## Volumes per atom of crystals of space group R-3 that contain nickel

For 6 crystals of space group R-3 that contain nickel, the volumes per atom were calculated with PET-OMat-S in UPET and are given in the table. Unlike the other values, the mean atomic mass is obtained from the formula alone.

| crystal | mean atomic mass (u) | volume per atom (Å³) |
|---|---|---|
| Ni3PtAs8 | 81 | 16.782 |
| NiMo6S8 | 59 | 17.795 |
| Ti3Ni4 | 54 | 13.102 |
| NiPtF6 | 46 | 12.754 |
| NiWF6 | 45 | 14.271 |
| CoNiC2O6 | 24 | 9.517 |

A tendency is seen for the mean atomic mass to be higher in crystals whose volume per atom is larger. NiMo6S8 does not follow this tendency. Compared with Ni3PtAs8, it has the larger volume per atom (17.795 Å³ against 16.782 Å³), but the lower mean atomic mass (59 u against 81 u). NiMo6S8 has the largest volume per atom of the table, 17.795 Å³, and CoNiC2O6 the smallest, 9.517 Å³.